## Results for films that contain selenium: surface energy, ionisation energy, mean nearest-neighbour distance and minimum direct gap

In the unnamed code, we ran PBE calculations on 7 films that contain selenium. The table holds the resulting surface energy, ionisation energy, mean nearest-neighbour distance and minimum direct gap.

```
crystal          crystal structure    film  surface energy (J/m²)  ionisation energy (eV)  mean nearest-neighbour distance (Å)  minimum direct gap (eV)
HfSe2(001)                  P2_1/c   9.9 Å                  0.559                     5.3                                2.578                     1.05
Pb6Te2SeS3(110)               P2/m   3.8 Å                  0.379                     4.2                                2.767                     0.40
Mg5TeSe3S(100)                Imm2   4.3 Å                  0.351                     5.7                                2.492                     2.49
MgCdSe2(11-20)                 R3m   4.3 Å                  0.290                     6.1                                2.542                     2.44
HgCdSe2(110)                Pmn2_1  11.4 Å                  0.183                     5.5                                2.634                     0.67
PbSe(001)                rock salt   6.2 Å                  0.121                     4.5                                2.829                     1.28
PbSeO3(001)                 P2_1/m  12.8 Å                  0.103                     5.9                                1.886                     3.32
```

Crystals with a larger mean nearest-neighbour distance tend to have a smaller minimum direct gap. One exception is PbSe(001), whose mean nearest-neighbour distance of 2.829 Å is larger than the 2.634 Å of HgCdSe2(110), whilst its minimum direct gap, 1.28 eV, is larger than 0.67 eV. The mean nearest-neighbour distance is practically the same for HfSe2(001) (2.578 Å) and for MgCdSe2(11-20) (2.542 Å). Even so, the minimum direct gap of HfSe2(001) is 1.05 eV and that of MgCdSe2(11-20) is 2.44 eV.